**Distance to the site's neighbours, gap between filled and empty levels and substitution energy of point defects in crystals that contain ruthenium**

The table below lists the distance to the site's neighbours, gap between filled and empty levels and substitution energy of 8 point defects in crystals that contain ruthenium, all calculated with r2SCAN in the unnamed plane-wave code.

| crystal | crystal structure | defect | mean distance to neighbours (Å) | gap between filled and empty levels (eV) | substitution energy (eV) |
|---|---|---|---|---|---|
| SrRu2O6 | P-31m | P-doped, cell of 27 atoms | 1.93 | 0.00 | 1.9 |
| RuP3 | P-1 | Te-doped, cell of 48 atoms | 2.46 | 0.00 | 3.1 |
| TaRuSb | half-Heusler | Mn-doped, cell of 24 atoms | 2.61 | 0.00 | 1.5 |
| Al2Ru | Fddd | In-doped, cell of 48 atoms | 2.72 | 0.15 | 1.7 |
| Ba2LaRuO6 | P-1 | Co-doped, cell of 40 atoms | 1.88 | 0.15 | 2.0 |
| LiRuBi2O6 | P2_1/c | Sn-doped, cell of 40 atoms | 2.36 | 0.26 | -0.8 |
| RuSi | P2_13 | Fe-doped, cell of 64 atoms | 2.65 | 0.27 | 1.0 |
| SrRuTeO6 | P312 | F-doped, cell of 27 atoms | 2.18 | 0.34 | -0.6 |

The gap between filled and empty levels and the substitution energy mostly pull in opposite directions here: a larger gap between filled and empty levels usually comes with a lower substitution energy. Co-doped Ba2LaRuO6 goes against this: its gap between filled and empty levels is larger than that of Mn-doped TaRuSb (0.15 eV against 0.00 eV), yet its substitution energy is higher (2.0 eV against 1.5 eV).

These are neutral defects. The energies listed are for atoms exchanged with the pure elements.